**Elastic constant C12 and elastic constant C44 across crystals of three elements**

What follows are the calculated elastic constant C12 and elastic constant C44 of 8 crystals of three elements. The method was PBE, and the program was SIESTA. No calculation was needed for the mean atomic mass. The chemical formula fixes it.

```json
[
  {"crystal": "TiPdSi (half-Heusler)", "C12 (GPa)": 131.1, "mean atomic mass (u)": 60.8, "C44 (GPa)": 80},
  {"crystal": "SrZnO2 (P4/mmm)", "C12 (GPa)": 78.2, "mean atomic mass (u)": 46.2, "C44 (GPa)": 60},
  {"crystal": "Ti4TeSe3 (P-6m2)", "C12 (GPa)": 60.9, "mean atomic mass (u)": 69.5, "C44 (GPa)": 115},
  {"crystal": "Zn3BeS4 (P3m1)", "C12 (GPa)": 58.3, "mean atomic mass (u)": 41.7, "C44 (GPa)": 34},
  {"crystal": "BaCd3S4 (Pm-3m)", "C12 (GPa)": 35.8, "mean atomic mass (u)": 75.4, "C44 (GPa)": 22},
  {"crystal": "LiAgSe (half-Heusler)", "C12 (GPa)": 35.5, "mean atomic mass (u)": 64.6, "C44 (GPa)": 16},
  {"crystal": "HgCdTe2 (P-4m2)", "C12 (GPa)": 23.8, "mean atomic mass (u)": 142.1, "C44 (GPa)": 21},
  {"crystal": "KTlCl2 (P-3m1)", "C12 (GPa)": 17.6, "mean atomic mass (u)": 78.6, "C44 (GPa)": 12}
]
```

At the top of the elastic constant C12 scale sits TiPdSi, with 131.1 GPa. At the bottom sits KTlCl2, with 17.6 GPa. Look down the table, and a pattern appears. A higher elastic constant C44 generally goes with a higher elastic constant C12. Compare Ti4TeSe3 with TiPdSi. The elastic constant C44 is 115 GPa for Ti4TeSe3 and 80 GPa for TiPdSi. The elastic constant C12 is 60.9 GPa for Ti4TeSe3 and 131.1 GPa for TiPdSi. So Ti4TeSe3 has the higher elastic constant C44 but the lower elastic constant C12.